**Results for crystals that contain strontium (effective electron mass and mean nearest-neighbour distance)**

I calculated the effective electron mass and mean nearest-neighbour distance of 14 crystals that contain strontium with PBE, using VASP, and the values are collected in the table below.

| crystal | structure | electron mass (mₑ) | mean nearest-neighbour distance (Å) |
|---|---|---|---|
| SrSn2PbO6 | P4/mmm | 0.214 | 2.227 |
| SrLaZnSbO6 | F-43m | 0.261 | 2.163 |
| SrSnO3 | Imma | 0.346 | 2.173 |
| Sr2TiPbO6 | I4/m | 0.385 | 2.125 |
| Sr2TiSnO6 | P4/mmm | 0.396 | 2.155 |
| Sr2TeCl2 | Ibam | 0.443 | 2.972 |
| SrHf2PbO6 | P4mm | 0.500 | 2.176 |
| SrCaTi2O6 | Cmmm | 0.589 | 2.084 |
| SrLi4B2O6 | P4_2/mnm | 0.590 | 1.663 |
| Sr2ZrHfO6 | Pmm2 | 0.608 | 2.192 |
| Sr3HfTi2O9 | P4/mmm | 0.654 | 2.143 |
| SrCaH4 | Pmn2_1 | 0.890 | 2.360 |
| SrTi2SnO6 | Amm2 | 0.931 | 1.981 |
| SrSiGe2S5 | Cm | 1.489 | 2.386 |

I looked for a trend between effective electron mass and mean nearest-neighbour distance, but the values look scattered. Of all the crystals here, Sr2TeCl2 has the largest mean nearest-neighbour distance, 2.972 Å, and SrLi4B2O6 the smallest mean nearest-neighbour distance, 1.663 Å.